## Computed band gap and density in crystals that contain tellurium

The band gap and density shown below were computed for 10 crystals that contain tellurium using r2SCAN in GPAW.

```
crystal      structure  band gap (eV)  density (g/cm³)
BeGeTeC     I2_12_12_1            0.0              5.5
TaTe4           P4/mcc            0.0              7.6
GaAgTe2        P-42_1m            0.0              6.8
Ti2Te3           P-31c            0.0              6.3
TeSe            P4/mmm            0.0              6.1
Ge4Te3Se          C2/m            0.2              6.2
SrPdTe          I4_1md            0.3              6.5
Zn2GaCuTe4       I-42m            1.2              5.8
Mg2Zn2TeS3        Amm2            1.6              3.6
Ba2ZnTeO6        Fm-3m            1.6              6.9
```

Knowing the band gap of a crystal in this set says little about its density. Averaged over the 3 crystals that contain zinc, the density is 5.4 g/cm³, while the remaining crystals average 6.4 g/cm³.